Here we look at 13 crystals that contain boron. Their basal-plane Drude plasma energy and longitudinal speed of sound were calculated with PBEsol in the unnamed plane-wave code and are given in the table.

```
crystal           basal-plane Drude plasma energy (eV)  longitudinal speed of sound (km/s)
Mg2Ni3B (R-3m)                                   3.004                               6.802
TaB2 (P6/mmm)                                    9.114                               6.965
LaAg3B2 (P6/mmm)                                 5.081                               4.857
NbVBC (R3m)                                      4.245                               8.693
LuB2 (P6/mmm)                                    6.018                               6.592
WMoB (P3m1)                                      4.947                               6.330
HfTiB2 (P4/mmm)                                  6.882                               6.032
HfNbB2 (R-3m)                                    6.129                               6.313
ZrTaB2 (P4/mmm)                                  6.327                               6.442
MoB2 (I4_1/amd)                                  7.910                               8.623
TiVB2 (P4/mmm)                                   5.933                               8.834
NbVBC (P3m1)                                     5.857                               8.542
MgB2 (P6/mmm)                                    7.272                              10.755
```

MgB2 has the highest longitudinal speed of sound here, 10.755 km/s, while LaAg3B2 has the lowest longitudinal speed of sound, 4.857 km/s. The basal-plane Drude plasma energy does not follow the longitudinal speed of sound in any obvious direction for this set.